The table below holds 11 crystals of space group I-4 that contain oxygen. Its columns give the elastic constant C33 and birefringence. The values come from calculations with PBEsol in the unnamed plane-wave code.

| crystal | C33 (GPa) | birefringence, extraordinary less ordinary index |
|---|---|---|
| LuYV2O8 | 225.8 | −0.1112 |
| YV2InO8 | 203.1 | −0.1215 |
| AlPO4 | 60.5 | 0.0037 |
| BeTeO4 | 41.2 | 0.0543 |
| ZrHfGe2O8 | 330.5 | −0.0649 |
| GaPO4 | 54.2 | 0.0133 |
| BPO4 | 159.6 | 0.0065 |
| LiAgB2O4 | 254.6 | 0.0015 |
| BeSeO4 | 68.9 | 0.0277 |
| LiPbBO4 | 92.9 | 0.1075 |
| HfGe2SnO8 | 278.3 | −0.0511 |

The birefringence and the elastic constant C33 tend to move in opposite directions. A higher birefringence mostly comes with a lower elastic constant C33. Compare LiPbBO4 with GaPO4. The birefringence of LiPbBO4 is higher, 0.1075 against 0.0133. But the elastic constant C33 of LiPbBO4 is higher, 92.9 GPa against 54.2 GPa. The range of the elastic constant C33 runs from 41.2 GPa for BeTeO4 to 330.5 GPa for ZrHfGe2O8.